## Computed values for crystals of space group I4_1/amd: elastic constant C33, elastic constant C44 and heat capacity at 300 K

Here is what I got for 9 crystals of space group I4_1/amd. The table lists their elastic constant C33, elastic constant C44 and heat capacity at 300 K, all calculated with PET-OMAD-S in UPET.

| crystal | C33 (GPa) | C44 (GPa) | isobaric heat capacity at 300 K (J/(K·mol of atoms)) |
|---|---|---|---|
| HfSiO4 | 471.81 | 108.97 | 16.9 |
| ScPO4 | 392.15 | 96.37 | 16.5 |
| YPO4 | 356.89 | 72.06 | 16.9 |
| LuAsO4 | 311.94 | 46.04 | 19.1 |
| NbAl | 261.73 | 47.51 | 23.0 |
| SnO2 | 195.14 | 29.02 | 19.1 |
| LiInO2 | 120.39 | 74.20 | 20.6 |
| Ge2Sn | 79.22 | 34.83 | 23.7 |
| LiAg | 74.66 | 36.85 | 25.2 |

Crystals with a higher heat capacity at 300 K mostly have a lower elastic constant C33, though not in every case. I'd point to HfSiO4 and ScPO4 as one exception. The heat capacity at 300 K is 16.9 J/(K·mol of atoms) for HfSiO4 and 16.5 J/(K·mol of atoms) for ScPO4, while the elastic constant C33 is 471.81 GPa for HfSiO4 and 392.15 GPa for ScPO4, so the elastic constant C33 of HfSiO4 is higher despite its higher heat capacity at 300 K.